The table lists mean nearest-neighbour distance, density of states near the Fermi level and work function for 14 films that contain titanium. We compute all values with r2SCAN in the unnamed code.

```
crystal          crystal structure                     film  mean nearest-neighbour distance (Å)  DOS within 0.2 eV of the Fermi level (states/eV per atom)  work function (eV)
Ti2N(001)                   rutile                    7.5 Å                               1.9989                                                      0.864               3.141
TiMoN(100)                    Imma                    8.3 Å                               2.0206                                                      0.596               3.453
TiN(001)                 rock salt                    8.5 Å                               2.0364                                                      0.511               2.638
TiMoN2(10-10)                    –    7 Å, N at the surface                               2.0626                                                      0.555               4.312
TiTaC(11-20)                  P3m1                    7.6 Å                               2.0757                                                      0.658               3.338
Ti2O(10-11)                      –  11 Å, Ti at the surface                               2.0915                                                      0.534               3.474
ZrTiN2(110)                 P4/mmm                    4.4 Å                               2.1154                                                      0.533               2.467
TiTaAlC(11-20)              P6_3mc                    7.7 Å                               2.2478                                                      0.555               3.447
TiPtSi2(010)                Pmc2_1                    9.4 Å                               2.4001                                                      0.487               4.848
Ti2NiPtSi2(100)             Pmn2_1                    3.7 Å                               2.4012                                                      0.714               4.428
TiSi(010)                     Pnma                    5.4 Å                               2.4395                                                      0.481               4.130
TiAlCu2(110)                  P4mm                    4.1 Å                               2.4716                                                      0.714               4.348
TiSi2(001)                       –  11 Å, Ti at the surface                               2.5108                                                      0.516               3.653
Ti2ZnSn(110)                  Pmmm                    9.5 Å                               2.8004                                                      0.979               4.241
```

Among these crystals, Ti2ZnSn(110) shows the highest density of states near the Fermi level (0.979 states/eV per atom), while TiSi(010) shows the lowest (0.481 states/eV per atom). For this set, knowing the work function tells us little about the density of states near the Fermi level. TiMoN2(10-10) matches Ti2ZnSn(110) closely in work function (4.312 eV against 4.241 eV) but not in density of states near the Fermi level, where it has 0.555 states/eV per atom against 0.979 states/eV per atom.